### Table of maximum zone-centre phonon frequency without LO shift, Poisson's ratio and minimum optical phonon frequency for crystals of three elements

The table lists the maximum zone-centre phonon frequency without LO shift, Poisson's ratio and minimum optical phonon frequency of 11 crystals of three elements. All values were calculated with HSEsol in the unnamed plane-wave code.

```
crystal     structure  max. phonon at Γ, no LO shift (cm⁻¹)  Poisson's ratio  min. optical phonon at Γ (cm⁻¹)
InAuSn   half-Heusler                                119.67            0.385                              117
InCuSn   half-Heusler                                149.78            0.334                              119
Fe2PtSn         F-43m                                185.83            0.364                              148
InNiSn   half-Heusler                                188.47            0.299                              147
NiPd2Sn        P4/mmm                                228.43            0.326                              114
MgScCu2       Heusler                                277.56            0.302                               94
SrNiBr6          R-3m                                295.04            0.268                              -32
Y3MgN           Pm-3m                                330.12            0.231                              115
Y3CdN           Pm-3m                                356.86            0.194                              104
SrNiCl6          R-3m                                374.10            0.258                              -39
Y3ZnN           Pm-3m                                384.80            0.192                               94
```

The Poisson's ratio ranges from 0.192 for Y3ZnN to 0.385 for InAuSn. Sort the crystals by Poisson's ratio. The maximum zone-centre phonon frequency without LO shift then mostly falls. So a higher Poisson's ratio tends to mean a lower maximum zone-centre phonon frequency without LO shift.

Not every pair follows the trend. Take Fe2PtSn and InCuSn, with a Poisson's ratio of 0.364 and 0.334. The maximum zone-centre phonon frequency without LO shift values are 185.83 cm⁻¹ and 149.78 cm⁻¹. So the maximum zone-centre phonon frequency without LO shift of Fe2PtSn is higher, against the trend. Split the table in two. The 3 crystals that contain yttrium have a mean Poisson's ratio of 0.206. The rest have 0.317.

A minus sign in the frequency column marks an imaginary frequency. The table contains at least one such entry. This tells us that the structure is not stable in this form.